## Band gap, ionisation energy and electron affinity for a set of films that contain magnesium

The table lists the band gap, ionisation energy and electron affinity of 6 films that contain magnesium, calculated with PBE+D3 in SIESTA 5.4.2.

| crystal | crystal structure | film | band gap (eV) | ionisation energy (eV) | electron affinity (eV) |
|---|---|---|---|---|---|
| Mg2Zn3Te5(010) | R3m | 4.4 Å | 2.8 | 5.65 | 2.813 |
| MgZnTe2(11-20) | P3m1 | 6.6 Å | 2.6 | 5.48 | 2.912 |
| MgPbO2(100) | P4/nmm | 6.4 Å | 1.3 | 4.64 | 3.348 |
| MgO(001) | rock salt | 8.4 Å | 3.9 | 5.10 | 1.238 |
| MgZn3CdSe5(11-20) | R3m | 8.2 Å | 2.1 | 5.85 | 3.716 |
| MgZnSe2(11-20) | R3m | 4.1 Å | 2.9 | 6.04 | 3.103 |

Across the table, the electron affinity spans from 1.238 eV for MgO(001) up to 3.716 eV for MgZn3CdSe5(11-20). The electron affinity mostly decreases as the band gap increases, so a larger band gap usually means a smaller electron affinity. MgZn3CdSe5(11-20) and MgPbO2(100) run against this tendency. MgZn3CdSe5(11-20) has the larger band gap of the two (2.1 eV against 1.3 eV), yet its electron affinity is larger (3.716 eV against 3.348 eV).